The table below gives the change in volume per atom and distance to the site's neighbours of 12 point defects in crystals that contain cadmium. All values were calculated with PBE in VASP 6.6.1.

```
crystal      crystal structure                                            defect  change in volume (%)  mean distance to neighbours (Å)
CdHgTeS                   Pmm2                        As-doped, cell of 32 atoms                -1.556                             2.62
Ca2CdHgS4                 P3m1                        As-doped, cell of 32 atoms                 1.018                             2.76
Cd3TeSeS                  P3m1                                             25% I                 4.909                             3.11
CdPb3S4                   Pmmm                                          16.7% Sb                -1.465                             2.81
Cd5Te3Se2                  R3m                        Ag-doped, cell of 30 atoms                -0.892                             2.76
Zn3CdO4                    R3m                                           6.25% N                -0.373                             2.02
Mg4CdAg5                P4/mmm                                            25% In                 2.734                             3.01
CdSiAs2                  I-42d                        Cu-doped, cell of 32 atoms                -1.941                             2.46
CdTe                  wurtzite  12.5% Bi, −3% biaxial strain in the (0001) plane                 1.327                             2.87
ZnCd2Te3                  P3m1                        Li-doped, cell of 24 atoms                -0.126                             2.77
MgCd2S3                  I-4m2                        As-doped, cell of 30 atoms                 1.001                             2.63
Mg2BeCd2Te5                R3m                                            20% As                -4.817                             2.69
```

As a rule, the distance to the site's neighbours is larger where the change in volume per atom is larger, though the rule is not strict. One exception is Zn3CdO4 with 6.25% N. Its change in volume per atom is larger than that of Mg2BeCd2Te5 with 20% As (-0.373 % against -4.817 %), and still its distance to the site's neighbours, at 2.02 Å, is smaller than that of Mg2BeCd2Te5 with 20% As, at 2.69 Å. No crystal in the table exceeds the change in volume per atom of Cd3TeSeS with 25% I, which is 4.909 %, and none falls below that of Mg2BeCd2Te5 with 20% As, which is -4.817 %.